Gap between filled and empty levels, outward shift of the neighbours and maximum shift of a host atom of point defects in crystals that contain indium

For 10 point defects in crystals that contain indium, the gap between filled and empty levels, outward shift of the neighbours and maximum shift of a host atom were computed at the r2SCAN+rVV10 level in the unnamed plane-wave code and are listed here.

\begin{tabular}{lrrrrr}
\hline
crystal & crystal structure & defect & gap between filled and empty levels (eV) & mean outward shift of neighbours (Å) & max. shift of a host atom (Å) \\
\hline
Sc3Ga2InN6 & Cm & Sc-on-Ga antisite (site 1 of 2), cell of 24 atoms & 1.56 & 0.035 & 0.08 \\
GaInTeSe & – & Se-on-Te antisite, sheet, cell of 36 atoms & 0.92 & -0.026 & 0.04 \\
Al2In3As5 & R3m & Al vacancy (site 2 of 2), cell of 39 atoms & 0.00 & -0.549 & 2.16 \\
ScInO3 & R32 & Sc vacancy, cell of 39 atoms & 0.45 & 0.198 & 0.27 \\
Ga2In2TeSe3 & Cm & Se-on-Te antisite, +1\% biaxial strain in the (100) plane, cell of 32 atoms & 0.55 & -0.072 & 0.09 \\
Ga2InSbAs2 & Imm2 & In-on-Sb antisite, −1\% biaxial strain in the (001) plane, cell of 30 atoms & 0.23 & -0.065 & 0.46 \\
AlInP2 & P-4m2 & P-on-Al antisite, cell of 32 atoms & 0.49 & 0.045 & 0.05 \\
Al3InP4 & I-42m & In-on-Al antisite (site 1 of 2), cell of 32 atoms & 1.92 & 0.136 & 0.14 \\
YScInN3 & I4mm & N vacancy (next to 1 In, 4 Sc and 1 Y), cell of 29 atoms & 0.00 & 0.054 & 0.45 \\
InCuSiSe4 & I-4 & Cu-on-In antisite, cell of 35 atoms & 0.00 & -0.205 & 0.23 \\
\hline
\end{tabular}

In most cases, the crystals with the larger maximum shift of a host atom showed the smaller gap between filled and empty levels. The In-on-Al antisite in Al3InP4 and the P-on-Al antisite in AlInP2 went against the tendency. The maximum shift of a host atom was larger for the In-on-Al antisite in Al3InP4 (0.14 Å) than for the P-on-Al antisite in AlInP2 (0.05 Å), while the gap between filled and empty levels of the In-on-Al antisite in Al3InP4 (1.92 eV) was larger than that of the P-on-Al antisite in AlInP2 (0.49 eV).